Calculated volume per atom and density of crystals of space group P4/mmm

For a first look at crystals of space group P4/mmm, the table shows the volume per atom and density of 13 of them, as calculated with LDA in Quantum ESPRESSO. Unlike the other columns, the mean atomic mass is not calculated from the crystal structure but from the formula alone. Expect the LDA densities to be slightly too high, because the volumes usually come out slightly smaller than measured.

```
crystal	volume per atom (Å³)	density (g/cm³)	mean atomic mass (u)
GaInAs2	20.2	6.86	83.60
Mn6NiPtN2	9.8	10.34	61.14
MnPd	13.9	9.67	80.68
Sr2TiSnO6	12.3	5.93	43.78
WBrO2	18.2	6.76	73.94
Ca2Ni2O5	10.6	4.84	30.84
TiTaN2	9.7	10.95	64.21
La2TeS	28.3	6.42	109.37
InCuAg2	15.8	10.36	98.53
Ta2PtW	16.1	19.12	185.20
TiVN2	8.7	6.07	31.71
B2PN	7.9	3.51	16.65
TiNbN2	9.8	7.18	42.20
```

The volume per atom runs from 7.9 Å³ for B2PN up to 28.3 Å³ for La2TeS. Crystals with a larger volume per atom mostly have a higher mean atomic mass as well. Ca2Ni2O5 and TiTaN2 go against this. With 10.6 Å³, Ca2Ni2O5 has the larger volume per atom (for TiTaN2 it is 9.7 Å³), but the mean atomic mass of Ca2Ni2O5, 30.84 u, is lower than that of TiTaN2, 64.21 u. GaInAs2 and Ta2PtW are another exception: GaInAs2 has the larger volume per atom (20.2 Å³ against 16.1 Å³), yet its mean atomic mass is lower than that of Ta2PtW (83.60 u against 185.20 u).